## Minimum direct gap and mean nearest-neighbour distance of films with (100) faces

For 9 films with (100) faces I computed minimum direct gap and mean nearest-neighbour distance at the PBE level in GPAW. The table gives the values.

| crystal | crystal structure | film | minimum direct gap (eV) | mean nearest-neighbour distance (Å) |
|---|---|---|---|---|
| MgSiN2(100) | Pna2_1 | 10.6 Å | 2.228 | 1.7940 |
| NbCuO3(100) | C2/m | 7.6 Å | 1.440 | 1.8515 |
| TiO2(100) | rutile | 13.9 Å | 2.207 | 1.8785 |
| ZrO2(100) | P4_2/nmc | 3.6 Å | 3.717 | 1.9873 |
| GaAlAs2(100) | Pmn2_1 | 8.1 Å | 1.747 | 2.4569 |
| Ga3Sb2As(100) | Imm2 | 4.3 Å | 1.384 | 2.5226 |
| Na3Ag2Cl5(100) | C2/m | 11.5 Å | 2.352 | 2.6354 |
| Bi2Se3(100) | Pnma | 17.5 Å | 1.006 | 2.7805 |
| SrI2(100) | Pnma | 6.3 Å | 4.003 | 3.3260 |

The largest value of minimum direct gap in this set, 4.003 eV, is that of SrI2(100). The smallest, 1.006 eV, is that of Bi2Se3(100). In this table, knowing the mean nearest-neighbour distance of a crystal tells me little about its minimum direct gap.